# Table of films that contain gallium with surface energy, mean nearest-neighbour distance and ionisation energy

We tabulate the surface energy, mean nearest-neighbour distance and ionisation energy for 8 films that contain gallium. Every entry was calculated. The method is PBE, and the program is the unnamed code.

| crystal | crystal structure | film | surface energy (J/m²) | mean nearest-neighbour distance (Å) | ionisation energy (eV) |
|---|---|---|---|---|---|
| Ga2SbAs(11-20) | P3m1 | 8.4 Å | 0.36 | 2.5145 | 4.92 |
| Ga2BiSb(11-20) | R3m | 11.2 Å | 0.37 | 2.7078 | 4.24 |
| AlGaIn2P4(11-20) | P3m1 | 10.1 Å | 0.54 | 2.4272 | 5.41 |
| GaBP2(11-20) | P3m1 | 5.3 Å | 0.61 | 2.0381 | 5.32 |
| Al2GaAs2P(010) | Cm | 10.0 Å | 0.72 | 2.3985 | 5.31 |
| GaAlP2(11-20) | P3m1 | 11.7 Å | 0.73 | 2.3522 | 5.58 |
| LaGaO3(11-20) | R-3c | 5.6 Å | 0.78 | 2.0198 | 5.78 |
| GaInO3(0001) | R-3 | 14.3 Å | 1.00 | 2.0085 | 6.10 |

GaInO3(0001) has the highest surface energy in the table, at 1.00 J/m². Ga2SbAs(11-20) has the lowest, at 0.36 J/m². Crystals with a higher surface energy mostly have a smaller mean nearest-neighbour distance. This is a tendency, not a strict rule. Compare Ga2BiSb(11-20) with Ga2SbAs(11-20). The surface energy is higher for Ga2BiSb(11-20), at 0.37 J/m² against 0.36 J/m². The mean nearest-neighbour distance of Ga2BiSb(11-20), 2.7078 Å, is nevertheless larger than that of Ga2SbAs(11-20), 2.5145 Å.